# Calculated volume per atom and density of crystals that contain oxygen

Calculations with PET-MAD-S 1.6 in UPET 0.3.1 supply the volume per atom and density of the 8 crystals that contain oxygen gathered in the following table. The mean atomic mass is given by the chemical formula alone and was not calculated.

```
crystal,mean atomic mass (u),volume per atom (Å³),density (g/cm³)
TiSnPb2O6 (Pmm2),67.70,13.2,8.49
ZrHfNb2O8 (Pm),48.63,11.3,7.15
GeSnO4 (P6_3mc),42.56,24.3,2.91
Ga2CO (P3m1),41.86,12.3,5.63
AlAgO2 (P6_3/mmc),41.71,11.0,6.28
ZrNbO4 (R-3m),41.35,10.6,6.47
HfTi3O8 (I-42m),37.51,10.2,6.10
Si2GeSnO8 (Cmm2),31.29,9.2,5.66
```

As a rule, the mean atomic mass tends to be higher where the volume per atom is larger. An exception appears with GeSnO4 and TiSnPb2O6. Although GeSnO4 has the larger volume per atom (24.3 Å³ against 13.2 Å³), its mean atomic mass of 42.56 u is lower than the 67.70 u of TiSnPb2O6. For the 3 crystals that contain tin, the volume per atom averages 15.6 Å³, whereas the other crystals average 11.1 Å³.